# Crystals of space group P4/mmm: net spin moments per atom

For 6 crystals of space group P4/mmm, the net spin moments per atom given here were computed at the BLYP level using VASP 6.6.1. The crystal structures used here had previously been relaxed with PBE. Of the quantities listed, the mean atomic mass is the one determined by the formula and not by the calculations.

```
crystal     mean atomic mass (u)  net moment per atom (μB)
CoNi6Pt                    75.77                     0.718
Sr2MnCoO5                  41.01                     0.612
CuHg2Ru                   141.45                     0.239
CoCuHg2                   130.91                     0.284
CoCu6Pt                    79.41                     0.163
CoNi2Cu4Pt                 78.20                     0.299
```

Of all entries, CoNi6Pt shows the largest net spin moment per atom (0.718 μB). At the other end stands CoCu6Pt, with 0.163 μB. The net spin moments per atom and mean atomic masses broadly run against each other: where the net spin moment per atom is larger, the mean atomic mass is mostly lower. A case that does not fit is the comparison of CoNi6Pt (net spin moment per atom 0.718 μB, mean atomic mass 75.77 u) with Sr2MnCoO5 (net spin moment per atom 0.612 μB, mean atomic mass 41.01 u), where the larger net spin moment per atom is accompanied by a higher mean atomic mass.